This table lists 9 crystals of two elements together with their density of states near the Fermi level, volume per atom and Fermi velocity, each computed with PBE+D3 as implemented in VASP.

| crystal | structure | DOS within 0.2 eV of the Fermi level (states/eV per atom) | volume per atom (Å³) | mean Fermi velocity (×10⁵ m/s) |
|---|---|---|---|---|
| BP | NiAs type | 0.265 | 10.1 | 10.5 |
| Li3Pb | Fm-3m | 0.312 | 17.7 | 8.5 |
| In2Au | antifluorite | 0.347 | 23.9 | 11.6 |
| AgBi | P4/mmm | 0.391 | 23.9 | 11.5 |
| LaS | rock salt | 0.558 | 24.7 | 7.1 |
| LaMg | CsCl type | 1.014 | 29.7 | 3.7 |
| InTe | rock salt | 0.487 | 30.3 | 9.5 |
| LaTe | rock salt | 0.701 | 33.3 | 6.4 |
| RbBi | P4/mmm | 0.410 | 36.5 | 9.4 |

A larger volume per atom is, for the most part, accompanied by a higher density of states near the Fermi level. RbBi and LaMg run counter to this tendency. The volume per atom of RbBi (36.5 Å³) exceeds that of LaMg (29.7 Å³), whereas the density of states near the Fermi level of RbBi (0.410 states/eV per atom) is lower than that of LaMg (1.014 states/eV per atom). RbBi shows the largest volume per atom of the set (36.5 Å³). At the other end lies BP, with 10.1 Å³.